Calculations with LDA, carried out in GPAW, provided the mean nearest-neighbour distance and formation energy of the 11 crystals that contain niobium given in the table. The mean atomic mass depends only on the chemical formula and is therefore not a result of the calculations.

```
crystal    structure  mean nearest-neighbour distance (Å)  mean atomic mass (u)  formation energy (eV/atom)
NbV3          P4/mmm                                2.613                 61.43                        0.06
Nb2Se5          Pmmn                                2.383                 82.95                       -0.38
Zr3NbC4        Pm-3m                                2.287                 51.83                       -0.89
HfTaNbC3        P3m1                                2.221                 81.40                       -0.82
TaNbCN          Pmm2                                2.203                 74.97                       -0.94
TaNbWC3         P3m1                                2.179                 82.29                       -0.41
Ta2NbVC4        Pmm2                                2.150                 69.22                       -0.61
Nb3C2          P-3m1                                2.144                 60.55                       -0.59
K2TaNbO6      P4/mmm                                2.131                 44.80                       -2.99
TaNbN2          P3m1                                1.952                 75.47                       -1.12
LaYTaNbO8         C2                                1.948                 52.47                       -3.59
```

Of the crystals listed, NbV3 has the largest mean nearest-neighbour distance (2.613 Å) and LaYTaNbO8 the smallest mean nearest-neighbour distance (1.948 Å). Where the formation energy is higher, the mean nearest-neighbour distance is mostly larger too. One deviation from the trend is found when TaNbWC3 is compared with Zr3NbC4: with a higher formation energy (-0.41 eV/atom against -0.89 eV/atom), TaNbWC3 nevertheless has a mean nearest-neighbour distance that is smaller (2.179 Å against 2.287 Å). The tendency is also not followed by Nb3C2 and TaNbCN. A higher formation energy is computed for Nb3C2 (-0.59 eV/atom) than for TaNbCN (-0.94 eV/atom), whereas the mean nearest-neighbour distance of Nb3C2, 2.144 Å, is smaller than that of TaNbCN, 2.203 Å.